Calculated elastic constant C12, elastic constant C11 and Poisson's ratio of crystals that contain niobium

The table below lists the elastic constant C12, elastic constant C11 and Poisson's ratio of 12 crystals that contain niobium, which we calculate with PBE in the unnamed code.

```
crystal                    C12 (GPa)  C11 (GPa)  Poisson's ratio
TaNbAg2O6 (P4/m)               127.4     246.21             0.29
TiNbC2 (P4/mmm)                176.0     542.70             0.20
Nb3CN2 (P-6m2)                 195.8     527.26             0.24
HfNbCrN3 (P3m1)                199.5     472.35             0.31
NbPO5 (P4/nmm)                  60.1     276.25             0.24
NaLiTaNbO6 (R3)                 50.8     184.26             0.27
TaNbN2 (P4/mmm)                336.1     476.52             0.33
ScNbInC (P6_3mc)                65.0     254.55             0.21
CaMgNb2P4 (P4/mmm)              42.8     235.34             0.27
CaNbO3 (cubic perovskite)       90.5     354.45             0.34
LiNbO3 (R-3)                    99.8     205.87             0.32
BaNb2O6 (P-31m)                110.5     196.25             0.33
```

- In most cases, a crystal with a higher elastic constant C11 also has a higher elastic constant C12.
- Compared with BaNb2O6, NbPO5 has a higher elastic constant C11, 276.25 GPa against 196.25 GPa, but an elastic constant C12 that is lower, 60.1 GPa against 110.5 GPa.
- The elastic constant C11 is highest for TiNbC2, at 542.70 GPa, and lowest for NaLiTaNbO6, at 184.26 GPa.
- For the crystals that contain nitrogen, 3 in number, the mean elastic constant C11 is 492.04 GPa, while the remaining crystals average 277.32 GPa.